Calculation of bulk modulus, lattice parameter a and density of states near the Fermi level for crystals of space group P4/mmm that contain carbon

The bulk modulus, lattice parameter a and density of states near the Fermi level of 6 crystals of space group P4/mmm that contain carbon have been calculated with optB88-vdW, using CP2K. The results are collected in the following table.

```json
[
  {"crystal": "TaNbC2", "bulk modulus (GPa)": 311.22, "a (Å)": 3.178, "DOS within 0.2 eV of the Fermi level (states/eV per atom)": 0.35},
  {"crystal": "TaVC2", "bulk modulus (GPa)": 307.76, "a (Å)": 3.077, "DOS within 0.2 eV of the Fermi level (states/eV per atom)": 0.52},
  {"crystal": "HfTaC2", "bulk modulus (GPa)": 283.15, "a (Å)": 3.220, "DOS within 0.2 eV of the Fermi level (states/eV per atom)": 0.27},
  {"crystal": "TiTaC2", "bulk modulus (GPa)": 291.93, "a (Å)": 3.120, "DOS within 0.2 eV of the Fermi level (states/eV per atom)": 0.30},
  {"crystal": "HfWCN", "bulk modulus (GPa)": 299.78, "a (Å)": 3.189, "DOS within 0.2 eV of the Fermi level (states/eV per atom)": 0.52},
  {"crystal": "HfTiC2", "bulk modulus (GPa)": 239.11, "a (Å)": 3.192, "DOS within 0.2 eV of the Fermi level (states/eV per atom)": 0.14}
]
```

The smallest lattice parameter a was calculated for TaVC2 and the largest for HfTaC2, with values of 3.077 Å and 3.220 Å respectively. Crystals with a higher bulk modulus tend to have a smaller lattice parameter a. An exception is found in TaNbC2 and TaVC2: the bulk modulus of TaNbC2 is higher (311.22 GPa against 307.76 GPa), yet its lattice parameter a is larger (3.178 Å against 3.077 Å). A mean lattice parameter a of 3.200 Å is found for the 3 crystals that contain hafnium, compared with 3.125 Å for the rest.